Table of layer spacing, mean nearest-neighbour distance and energy above the bulk for sheets that contain lead

Calculated values of layer spacing, mean nearest-neighbour distance and energy above the bulk for 9 sheets that contain lead follow. Method: MACE-MPA-0+D3(BJ). Program: MACE.

```
crystal          form  layer spacing (Å)  mean nearest-neighbour distance (Å)  energy above the bulk (J/m²)
ZrPbS2F2     3 layers               7.51                                 2.51                          1.13
GePbAs2      2 layers               6.57                                 2.59                          0.65
PbO          3 layers               5.85                                 2.27                          0.48
MgPbO2       2 layers               4.14                                 2.10                          0.44
K2Pb3C3O9F2  2 layers              11.86                                 1.72                          0.40
CdPbTe2      2 layers               8.02                                 2.90                          0.36
MnPbI2Cl2    2 layers               6.57                                 2.75                          0.23
CdPbI4       2 layers               6.80                                 3.07                          0.21
SnPbI6       2 layers               6.66                                 2.94                          0.20
```

Where the energy above the bulk is higher, the mean nearest-neighbour distance is mostly smaller. ZrPbS2F2 is an exception: its energy above the bulk is higher than that of K2Pb3C3O9F2 (1.13 J/m² against 0.40 J/m²), yet its mean nearest-neighbour distance is larger (2.51 Å against 1.72 Å).

The 3 crystals that contain iodine have a mean energy above the bulk of 0.21 J/m², the others one of 0.58 J/m². Of these crystals, ZrPbS2F2 has the highest energy above the bulk, at 1.13 J/m², and SnPbI6 the lowest energy above the bulk, at 0.20 J/m².